## Surface energy and mean nearest-neighbour distance of films with (100) faces that contain bismuth

We report here the surface energy and mean nearest-neighbour distance of 8 films with (100) faces that contain bismuth, each calculated with PBEsol in VASP.

| crystal | crystal structure | film | surface energy (J/m²) | mean nearest-neighbour distance (Å) |
|---|---|---|---|---|
| InNi2Bi(100) | Pmn2_1 | 8.0 Å | 1.0 | 2.55 |
| Au3Bi(100) | Pmmn | 4.6 Å | 0.9 | 2.78 |
| LaBiSe2O(100) | P4/nmm | 6.2 Å | 0.7 | 2.54 |
| CuBiSeO(100) | P4/nmm | 5.8 Å | 0.6 | 2.30 |
| Bi2SO2(100) | I4/mmm | 7.6 Å | 0.6 | 2.29 |
| PtBi2(100) | I4/mmm | 10.2 Å | 0.6 | 2.81 |
| CuBiTeO(100) | P4/nmm | 4.0 Å | 0.4 | 2.26 |
| BaSrBi(100) | I4/mmm | 5.1 Å | 0.3 | 3.37 |

Within this set, the mean nearest-neighbour distance shows no evident dependence on the surface energy. InNi2Bi(100) shows the highest surface energy in the set, 1.0 J/m², and BaSrBi(100) the lowest, 0.3 J/m².